## Density, volume per atom and formation energy of crystals that contain potassium

Below are density, volume per atom and formation energy for 10 crystals that contain potassium. These are calculated values, obtained with SevenNet-0 in SevenNet 0.13.0. The atomic mass column is taken from the formula. It was not calculated.

| crystal | structure | density (g/cm³) | volume per atom (Å³) | mean atomic mass (u) | formation energy (eV/atom) |
|---|---|---|---|---|---|
| K2NaP | P6_3mc | 1.7 | 32.48 | 33 | -0.23 |
| K5NaS3 | P-62m | 1.7 | 33.92 | 35 | -0.95 |
| KCl | rock salt | 1.9 | 32.33 | 37 | -2.04 |
| RbKAl2F8 | Cmmm | 3.2 | 14.11 | 28 | -3.33 |
| KIO4 | I4_1/a | 3.4 | 18.68 | 38 | -0.79 |
| KNbO3 | C2/m | 3.7 | 16.32 | 36 | -2.40 |
| K2Au2I3Cl3 | Fmm2 | 4.3 | 37.08 | 96 | -0.93 |
| KLaTe2 | R-3m | 4.5 | 39.75 | 108 | -1.54 |
| K3TaNb2O9 | Cm | 5.2 | 13.47 | 42 | -2.55 |
| K2Li2Ta3NbO12 | R3 | 6.0 | 12.82 | 46 | -2.62 |

Where the mean atomic mass is higher, the density is mostly higher too. The tendency does not hold for K5NaS3 and RbKAl2F8. Here K5NaS3 has the higher mean atomic mass, 35 u against 28 u, but a lower density, 1.7 g/cm³ against 3.2 g/cm³. The volume per atom of K5NaS3 is 33.92 Å³, against 14.11 Å³ for RbKAl2F8. This explains why K5NaS3 is less dense despite its heavier atoms. Density is mean atomic mass over volume per atom. Of the crystals listed, 3 contain niobium. Their mean density is 5.0 g/cm³, against 3.0 g/cm³ for the others.